# Crystals of space group Pmm2: density and volume per atom

GPAW calculations at the PBE level provide the density and volume per atom listed here for 13 crystals of space group Pmm2. The mean atomic mass is not a calculated result but follows from the formula.

| crystal | density (g/cm³) | mean atomic mass (u) | volume per atom (Å³) |
|---|---|---|---|
| Ca3SbP | 2.590 | 54.6 | 35.0 |
| MgCdHg2Se4 | 6.016 | 106.7 | 29.5 |
| SiSnPbC | 6.419 | 91.5 | 23.7 |
| Si11Sn | 2.744 | 35.6 | 21.6 |
| AlAg6Sb | 8.907 | 99.5 | 18.5 |
| TaNb3P4 | 7.580 | 72.9 | 16.0 |
| TiNbCu2 | 7.440 | 67.0 | 14.9 |
| Al5Cu3 | 4.661 | 40.7 | 14.5 |
| BaMgTi2O6 | 4.130 | 35.3 | 14.2 |
| Sr2TiSnO6 | 5.542 | 43.8 | 13.1 |
| YSc2InN4 | 5.736 | 43.7 | 12.7 |
| V2GeSnH2 | 6.922 | 49.2 | 11.8 |
| ZrTiH2 | 5.095 | 35.3 | 11.5 |

With 8.907 g/cm³, AlAg6Sb has the highest density listed, while Ca3SbP has the lowest at 2.590 g/cm³. Where the mean atomic mass is higher, the density tends to be higher too.

One exception is Ca3SbP: its mean atomic mass is higher than that of ZrTiH2 (54.6 u against 35.3 u), yet its density is lower (2.590 g/cm³ against 5.095 g/cm³). Although the atoms of Ca3SbP are heavier, it is the less dense of the two because they take up more room, with a volume per atom of 35.0 Å³ against 11.5 Å³ for ZrTiH2. Since density is the mean atomic mass divided by the volume per atom, this accounts for the difference.